### A table of electron affinity, ionisation energy and band gap for films that contain indium

For 8 films that contain indium, the electron affinity, ionisation energy and band gap were calculated with HSEsol using the unnamed plane-wave code, and the results are given below. The crystal structures had been relaxed with r2SCAN before these calculations.

| crystal | crystal structure | film | electron affinity (eV) | ionisation energy (eV) | band gap (eV) |
|---|---|---|---|---|---|
| In4CdSb4S(11-20) | R3m | 4.5 Å | 3.562 | 5.3 | 1.75 |
| AlInBiAs(11-20) | R3m | 20.1 Å | 4.233 | 4.8 | 0.59 |
| Sc4AlInN6(010) | C2/m | 14.0 Å | 2.243 | 3.9 | 1.61 |
| Y2GaInN4(11-20) | R-3m | 5.0 Å | 3.046 | 3.8 | 0.76 |
| AlGaIn4As6(010) | Cm | 18.9 Å | 4.100 | 5.2 | 1.13 |
| In5Sb2AsP2(11-20) | R3m | 8.7 Å | 3.824 | 5.2 | 1.41 |
| InAgSe2(110) | I-42d | 10.9 Å | 4.497 | 6.3 | 1.80 |
| GaIn3Te4(100) | I-42m | 12.4 Å | 4.720 | 5.4 | 0.65 |

Crystals with a larger electron affinity mostly have a higher ionisation energy as well. AlInBiAs(11-20) and In4CdSb4S(11-20) break the pattern. The electron affinity is 4.233 eV for AlInBiAs(11-20) and 3.562 eV for In4CdSb4S(11-20), yet the ionisation energy of AlInBiAs(11-20), 4.8 eV, is lower than the 5.3 eV of In4CdSb4S(11-20).